For 16 crystals that contain germanium, the volume per atom and formation energy were calculated with r2SCAN+D3(BJ) using the unnamed plane-wave code, and the results are gathered in the following table. Unlike the other columns, the mean atomic mass is not calculated but simply follows from the formula of each crystal.

```
crystal        structure  volume per atom (Å³)  formation energy (eV/atom)  mean atomic mass (u)
Si3GeO8             P3m1                 17.72                      −2.642                    24
SiGe3O8             P3m1                 19.60                      −1.952                    31
Mg2GeSnO6           C2/m                  9.87                      −2.235                    34
Sr2SiGeO6          Fm-3m                 10.27                      −2.797                    37
SiGeSn2O8           P2/m                 10.19                      −2.065                    39
ZrHfSiGeO8            Pm                 10.97                      −2.968                    42
Hf2SiGeO8          I-4m2                 11.13                      −3.158                    49
ZnGeP2             I-42d                 19.60                      −0.282                    50
HfGe2N4            I-42d                 11.50                      −0.650                    54
HfTiSi3Ge             C2                 15.20                      −0.497                    64
GeSnSe2S2             Pm                 22.97                      −0.354                    69
BeCu2GeTe2Se2         C2                 22.47                      −0.282                    78
HfTiGe               R3m                 19.45                      −0.205                   100
GaGeTe3            P-31m                 29.89                      −0.155                   105
WGe2              I4/mmm                 14.84                       0.075                   110
GeBiTe3            P-31m                 34.14                      −0.189                   133
```

As a rough tendency, rather than a strict rule, the mean atomic mass is higher for those crystals whose formation energy is higher. An exception can be seen in SiGe3O8 compared with Hf2SiGeO8, since SiGe3O8 has a higher formation energy (−1.952 eV/atom as opposed to −3.158 eV/atom) but a lower mean atomic mass (31 u as opposed to 49 u). Averaging the formation energy separately gives −2.545 eV/atom for the 7 crystals that contain oxygen and −0.282 eV/atom for the rest of the table. Within this set, WGe2 has the highest formation energy, at 0.075 eV/atom, whereas Hf2SiGeO8 has the lowest formation energy, at −3.158 eV/atom.